The data set covers 12 crystals that contain aluminium. Their band gaps are computed values, from LDA calculations run in PySCF. Geometry relaxation was done separately with PBE, and the resulting structures were used as they stood. Please note that the mean atomic mass is fixed by the formula alone and is not one of the calculated quantities.

```
crystal,structure,band gap (eV),mean atomic mass (u)
Al4AsP3,P-43m,1.302,34
AlGaPN,Pmm2,0.000,35
ScAl2GaIn2N6,Cm,1.655,40
HfAl2SnO6,P4/mmm,1.660,45
NbAl10W,P312,0.000,46
Al5Sb2P3,C2,1.250,47
Al2SbP,F-43m,0.197,52
AlGaSbN,Pmm2,0.000,58
AlGaSbN,Pmc2_1,0.000,58
AlInAsP,Pmm2,0.317,62
Al4Sb3As,P-43m,0.675,69
AlAgSe2,I-42d,0.748,73
```

There is no discernible trend connecting mean atomic mass with band gap in this set. Calculations of this kind cannot tell whether every crystal listed here can be made. Some are known only as theoretical structures.